## Bulk modulus and Young's modulus in a set of crystals that contain tantalum

What follows is a table of bulk modulus and Young's modulus for 6 crystals that contain tantalum, computed with PET-OMat-S in UPET 0.3.1.

| crystal | bulk modulus (GPa) | Young's modulus (GPa) |
|---|---|---|
| TaMoN (P3m1) | 247.04 | 210.9 |
| Ta3NbNi8 (P3m1) | 213.96 | 206.8 |
| TaAl3Ni2 (P4/mmm) | 158.78 | 194.8 |
| Ta4Se3SN4 (I4mm) | 176.43 | 193.3 |
| TaSiC2 (P-6m2) | 189.53 | 118.4 |
| Ti2Ta2Si3Ge (Pm) | 149.53 | 115.6 |

Crystals with a higher Young's modulus mostly have a higher bulk modulus as well, though not in every case. An exception shows up with TaAl3Ni2, whose Young's modulus of 194.8 GPa is higher than that of TaSiC2 (118.4 GPa). Its bulk modulus, 158.78 GPa, is nonetheless lower than the 189.53 GPa of TaSiC2. For Ti2Ta2Si3Ge the Young's modulus is 115.6 GPa, the lowest in the set, whereas TaMoN reaches 210.9 GPa, the highest.